Calculated energy above the bulk and layer spacing for sheets that contain tin

For 7 sheets that contain tin, the energy above the bulk and layer spacing were calculated at the CHGNet 0.3.0+D3(BJ) level using the chgnet package. The results are collected in the following table.

| crystal | form | energy above the bulk (J/m²) | layer spacing (Å) |
|---|---|---|---|
| SnO | 2 layers | 0.35 | 5.6553 |
| SnS2 | 4 layers | 0.37 | 5.7622 |
| SnO2 | 2 layers | 0.39 | 4.5900 |
| SnSe2 | 3 layers | 0.41 | 5.9501 |
| SnSeS | 4 layers | 0.42 | 5.8396 |
| ZrSnS4 | 2 layers | 0.42 | 5.6902 |
| Zr2PtSnS8 | 2 layers | 0.47 | 5.5226 |

No clear trend connects the energy above the bulk with the layer spacing for these crystals. Of all entries, Zr2PtSnS8 has the highest energy above the bulk (0.47 J/m²) and SnO the lowest (0.35 J/m²).